Computed minimum optical phonon frequency and basal-plane lattice thermal conductivity at 300 K for crystals that contain bismuth

Each of the 7 crystals that contain bismuth in the table was calculated with PET-OMat-S using UPET 0.3.1, and the columns give their minimum optical phonon frequency and basal-plane lattice thermal conductivity at 300 K.

| crystal | min. optical phonon at Γ (cm⁻¹) | basal-plane lattice thermal conductivity at 300 K (W/(m K)) |
|---|---|---|
| AlGaBi2 (I-42d) | 33.09 | 13.1 |
| SrBi2O6 (P-31m) | 81.93 | 5.4 |
| InBi (wurtzite) | 20.97 | 4.9 |
| GaIn2Bi3 (I-4m2) | 24.89 | 4.5 |
| NaLi2LaBi2 (P-3m1) | 62.39 | 2.5 |
| BaCaLi2Bi2 (P-3m1) | 58.32 | 2.4 |
| RbBiSe2 (R-3m) | 50.17 | 1.3 |

Between the basal-plane lattice thermal conductivity at 300 K and the minimum optical phonon frequency there is no clear relation in this table. Of the crystals listed, AlGaBi2 has the highest basal-plane lattice thermal conductivity at 300 K, 13.1 W/(m K), and RbBiSe2 the lowest, 1.3 W/(m K).